# Notes on Fermi velocity and density of states near the Fermi level in crystals that contain tantalum

Table of Fermi velocity and density of states near the Fermi level, calculated with PBEsol in VASP 6.6.1, covering 9 crystals that contain tantalum. The crystal structures used here come from relaxations done with PBE. Unlike the other columns, the mean atomic mass follows from the formula alone.

```
crystal  structure  mean atomic mass (u)  mean Fermi velocity (×10⁵ m/s)  DOS within 0.2 eV of the Fermi level (states/eV per atom)
ZrTaCN         R3m                    75                             7.4                                                      0.305
TaNbN2       P-6m2                    75                             4.3                                                      0.197
TaMoN2       P-3m1                    76                             6.1                                                      0.397
TaWN2        P-6m2                    98                             5.6                                                      0.413
TaWC          P3m1                   126                             6.6                                                      0.335
TaMo          Cmmm                   138                             6.5                                                      0.721
TaWMo2     Heusler                   139                             7.2                                                      0.462
Ta3Nb         Cmmm                   159                             4.5                                                      1.439
TaW           Cmmm                   182                             6.4                                                      0.753
```

In this table the density of states near the Fermi level and the Fermi velocity show no clear relation. Of all entries, ZrTaCN shows the highest Fermi velocity (7.4 ×10⁵ m/s) and TaNbN2 the lowest (4.3 ×10⁵ m/s).